### Calculated maximum gap near the Fermi level and outward shift of the neighbours of point defects in crystals that contain arsenic

Here we compare 13 point defects in crystals that contain arsenic. For each, the table gives the maximum gap near the Fermi level and outward shift of the neighbours. These were calculated with PBE, using GPAW.

```
crystal   crystal structure                                                                 defect  max. gap near the Fermi level (eV)  mean outward shift of neighbours (Å)
Al5GaAs6               P3m1                      Ga-on-As antisite (site 1 of 6), cell of 48 atoms                                0.21                                 0.064
AlGa7As8                 Cm                             Ga vacancy (site 1 of 5), cell of 31 atoms                                0.24                                −0.178
GaInAs2               P-4m2  As vacancy, +1.5% biaxial strain in the (001) plane, cell of 31 atoms                                0.42                                −0.079
As4P3Br3                  –                       P vacancy (site 2 of 3), sheet, cell of 29 atoms                                0.51                                −0.101
GaAs                  I-4m2    As vacancy, +1% biaxial strain in the (001) plane, cell of 31 atoms                                0.61                                −0.071
AlGa4As5                 Cm                             As vacancy (site 3 of 5), cell of 29 atoms                                0.65                                −0.217
Al2AsP                  R3m             As-on-Al antisite (next to 1 As and 3 P), cell of 28 atoms                                0.65                                 0.139
As4Se3S3                  –                       S vacancy (site 2 of 3), sheet, cell of 29 atoms                                0.66                                −0.086
Al4As3P                Pmm2                                            P vacancy, cell of 31 atoms                                0.70                                −0.199
AlAs               wurtzite                                    As-on-Al antisite, cell of 36 atoms                                0.76                                 0.133
LiBeAs               P4/nmm                                           As vacancy, cell of 47 atoms                                0.87                                −0.089
GaAlAs2              Pmc2_1                                    Al-on-Ga antisite, cell of 32 atoms                                0.93                                −0.013
GeAsSe                    –                             Ge-on-As antisite, sheet, cell of 24 atoms                                0.96                                 0.087
```

The maximum gap near the Fermi level and the outward shift of the neighbours show no clear relation in this table. Of all crystals in the table, the As-on-Al antisite in Al2AsP has the largest outward shift of the neighbours, at 0.139 Å. The smallest outward shift of the neighbours belongs to the As vacancy in AlGa4As5, at −0.217 Å.